Computed mean nearest-neighbour distance and minimum optical phonon frequency for crystals that contain sulfur

The table lists the mean nearest-neighbour distance and minimum optical phonon frequency of 8 crystals that contain sulfur. All values come from calculations with r2SCAN+rVV10 in the unnamed code.

| crystal | mean nearest-neighbour distance (Å) | min. optical phonon at Γ (cm⁻¹) |
|---|---|---|
| ZrS2 (P6_3mc) | 2.5654 | 23.69 |
| SnS2 (P6_3mc) | 2.5712 | 26.59 |
| WS2 (P6_3mc) | 2.4175 | 27.70 |
| VS2 (P6_3mc) | 2.3564 | 33.92 |
| AsH5C4SO4 (P-1) | 1.2689 | 35.17 |
| MoS2 (P6_3mc) | 2.4182 | 35.90 |
| PH5C4SO4 (P-1) | 1.2554 | 48.31 |
| PtS2 (P6_3mc) | 2.3873 | 27.88 |

As a rule, the mean nearest-neighbour distance is smaller where the minimum optical phonon frequency is higher, with some exceptions. MoS2 runs against this trend. Its minimum optical phonon frequency is higher than that of VS2 (35.90 cm⁻¹ against 33.92 cm⁻¹), yet its mean nearest-neighbour distance is larger (2.4182 Å against 2.3564 Å). At 48.31 cm⁻¹, the minimum optical phonon frequency of PH5C4SO4 is the highest in the table. The lowest minimum optical phonon frequency belongs to ZrS2, with 23.69 cm⁻¹.